The table below lists effective electron mass and effective hole mass for 6 crystals that contain oxygen, calculated with AM05+U in VASP. All structures had first been relaxed using r2SCAN. The mean atomic mass is fixed by the formula and is not an output of the calculations.

| crystal | structure | electron mass (mₑ) | hole mass (mₑ) | mean atomic mass (u) |
|---|---|---|---|---|
| CaHgC2O6 | R-3 | 1.0 | 1.856 | 36 |
| ZrAl2O5 | Cmcm | 1.5 | 1.159 | 28 |
| ZrTiAl4O10 | Amm2 | 3.9 | 1.112 | 25 |
| TiAl2O5 | Cmcm | 2.7 | 1.057 | 23 |
| CaZnC2O6 | R-3 | 1.0 | 2.464 | 23 |
| CaMnC2O6 | R-3 | 1.4 | 2.321 | 22 |

The largest effective hole mass in the table belongs to CaZnC2O6 (2.464 mₑ), the smallest to TiAl2O5 (1.057 mₑ). On the whole, the effective hole mass falls as the effective electron mass rises: where the effective electron mass is larger, the effective hole mass is mostly smaller. For ZrTiAl4O10 and TiAl2O5 the order is different: ZrTiAl4O10 has the larger effective electron mass (3.9 mₑ versus 2.7 mₑ), while its effective hole mass (1.112 mₑ) is larger than that of TiAl2O5 (1.057 mₑ). The 3 crystals that contain calcium have a mean effective hole mass of 2.214 mₑ, the others one of 1.109 mₑ.

Some of these crystals exist only on paper, and calculations of this kind cannot show whether all of them can be made.